# Calculated elastic constant C11, elastic constant C12 and density of crystals with the cubic perovskite structure

We report here the elastic constant C11, elastic constant C12 and density of 9 crystals with the cubic perovskite structure, as calculated at the CHGNet 0.3.0 level in the chgnet package.

| crystal | C11 (GPa) | C12 (GPa) | density (g/cm³) |
|---|---|---|---|
| CsGeCl3 | 58.5 | 17 | 3.374 |
| CsGeBr3 | 27.9 | 17 | 4.210 |
| CsGeI3 | 25.1 | 17 | 4.468 |
| SrZrO3 | 284.6 | 81 | 5.092 |
| BaZrO3 | 282.1 | 83 | 5.963 |
| SnPbO3 | 229.4 | 90 | 8.836 |
| PbZrO3 | 267.6 | 127 | 7.704 |
| BaRuO3 | 260.4 | 138 | 7.106 |
| MgSnO3 | 311.0 | 142 | 4.850 |

Values of the density range from 3.374 g/cm³ for CsGeCl3 to 8.836 g/cm³ for SnPbO3. The elastic constant C12 and the density broadly increase together across the table.

The comparison of MgSnO3 with SnPbO3 runs counter to this trend. Although MgSnO3 has the higher elastic constant C12 of the two (142 GPa against 90 GPa), its density is lower (4.850 g/cm³ against 8.836 g/cm³). Separating the table into the 3 crystals that contain germanium and the others gives mean densities of 4.017 g/cm³ and 6.592 g/cm³ respectively.